**Computed band gaps of selected crystals of space group I-4**

For 13 crystals of space group I-4, the band gaps given here were calculated with MS2, using GPAW. The calculations start from structures that had already been relaxed at the PBEsol level. Unlike the other columns, the mean atomic mass is obtained from the formula alone and not from the calculations.

```
crystal     mean atomic mass (u)  band gap (eV)
Ga2HgSe4                    93.7           1.36
Cu2ZnSnS4                   54.9           0.33
Cu2ZnSnSe4                  78.4           0.00
TiSiO4                      23.3           4.56
SiGeO4                      27.5           5.22
AlGaCu2S4                   44.0           1.57
GaCu2BS4                    42.0           2.13
Al4GaP5                     33.3           1.97
SrCaTaGaO6                  47.4           4.53
SnSiO4                      35.1           3.67
GaInCu2Se4                  78.4           0.16
Zr2SiGeO8                   34.3           4.52
Li2AlGaTe4                  77.6           2.02
```

The band gap and the mean atomic mass tend to move in opposite directions: where the band gap is larger, the mean atomic mass is mostly lower. The tendency does not hold for SrCaTaGaO6 and Al4GaP5. With a band gap of 4.53 eV, SrCaTaGaO6 exceeds Al4GaP5 (1.97 eV) in this respect, but its mean atomic mass of 47.4 u is higher than that of Al4GaP5, which is 33.3 u. Of the crystals listed, 5 contain oxygen. Their band gap averages 4.50 eV, while the remaining crystals average 1.19 eV. Of all entries, the band gap is largest for SiGeO4 and smallest for Cu2ZnSnSe4, the values being 5.22 eV and 0.00 eV respectively.